For a first look at crystals of space group Cm that contain antimony, the table shows the Debye temperature, minimum optical phonon frequency and formation energy of 12 of them, as calculated with SevenNet-l3i5 in SevenNet 0.13.0.

| crystal | elastic Debye temperature (K) | min. optical phonon at Γ (cm⁻¹) | formation energy (eV/atom) |
|---|---|---|---|
| Ga7SbAs2P4 | 316.8 | 56.8 | −0.3413 |
| AlIn4SbAs4 | 219.7 | 48.3 | −0.2471 |
| InPtRuSb | 187.3 | 43.2 | −0.2430 |
| AlGa5SbN5 | 298.1 | 55.4 | −0.2429 |
| Ga2In2SbP3 | 285.7 | 52.0 | −0.2419 |
| Al3GaIn2Sb3As3 | 228.7 | 50.5 | −0.2346 |
| Ga2In3Sb3As2 | 191.1 | 36.5 | −0.1682 |
| Al4InSb5 | 202.5 | 37.2 | −0.1590 |
| Ni3AgSn2Sb | 239.8 | 61.6 | −0.1326 |
| Ga4InSb5 | 183.2 | 38.6 | −0.1253 |
| Al2B2SbAs3 | 332.6 | 66.8 | −0.0225 |
| InB4Sb5 | 292.9 | 41.8 | 0.3958 |

As a general tendency, the Debye temperature is higher where the minimum optical phonon frequency is higher. The trend is not followed by Al3GaIn2Sb3As3 and InB4Sb5. The minimum optical phonon frequency of Al3GaIn2Sb3As3 is higher (50.5 cm⁻¹, against 41.8 cm⁻¹ for InB4Sb5), while the Debye temperature of Al3GaIn2Sb3As3, at 228.7 K, is lower than the 292.9 K of InB4Sb5. Here is one more case that breaks the pattern. The minimum optical phonon frequency is higher for InPtRuSb (43.2 cm⁻¹) than for Al4InSb5 (37.2 cm⁻¹), yet the Debye temperature of InPtRuSb, 187.3 K, is lower than the 202.5 K found for Al4InSb5. The Debye temperature runs from 183.2 K for Ga4InSb5 up to 332.6 K for Al2B2SbAs3. We can split the table into two groups: 8 crystals that contain indium, with a mean Debye temperature of 223.9 K, and the rest, with a mean of 296.8 K.